We calculated the minimum optical phonon frequency, band gap and density of 14 crystals of four elements with PBEsol, using VASP. The table shows the results.

```
crystal     structure  min. optical phonon at Γ (cm⁻¹)  band gap (eV)  density (g/cm³)
CaWPb2O6        Fm-3m                           -197.9          2.322              8.6
ZrSiGeN4           Cm                            -49.9          0.186              5.4
La2Al2InSb       Imm2                            -41.9          0.000              6.0
CsLu2AsC         P4mm                             44.1          0.509              6.0
LiZnPSe4          I-4                             46.7          1.568              4.1
SrSn2PbO6        Pmm2                             48.7          1.254              7.7
LaZnAgAs2        P3m1                             56.2          0.257              7.0
KLaTiO4        P4/nmm                             60.9          2.416              4.9
TiAlCuPt         P4mm                            111.2          0.000              9.9
TiAlPtW          P4mm                            116.3          0.000             12.5
LiAlPtSn        F-43m                            118.5          0.000              9.0
AlGaIn2N4         I-4                            142.0          0.951              6.1
Nb2Co2SiGe      P-4m2                            149.5          0.915              7.6
Mg2SiGeN4         I-4                            265.6          3.395              3.8
```

For these crystals, knowing the minimum optical phonon frequency says little about the density.

The table reports imaginary phonon frequencies with a minus sign. A structure with such a frequency is not stable in this form.